Surface energy and work function across a set of films with (110) faces

Below are the surface energy and work function of 10 films with (110) faces. All values were calculated with PBE using the unnamed plane-wave code.

```
crystal,crystal structure,film,surface energy (J/m²),work function (eV)
VCoSi(110),half-Heusler,7.7 Å,2.679,4.387
Co(110),fcc,8.7 Å,2.469,4.439
TaNbRu2(110),P4/mmm,8.7 Å,2.358,4.629
HfTiNi2Sn2(110),Pmn2_1,7.6 Å,1.975,4.000
TaVC2(110),P4/mmm,4.4 Å,1.533,3.542
VSiGe(110),F222,6.1 Å,1.432,4.496
Hf3TiC2N2(110),P4mm,11.4 Å,1.427,3.005
CoAu(110),P4/mmm,3.9 Å,1.196,5.067
MgTiTlAg(110),F-43m,12.0 Å,0.795,4.111
NbN(110),zinc blende,6.7 Å,0.655,4.156
```

Knowing the work function of a crystal in this table tells us little about its surface energy.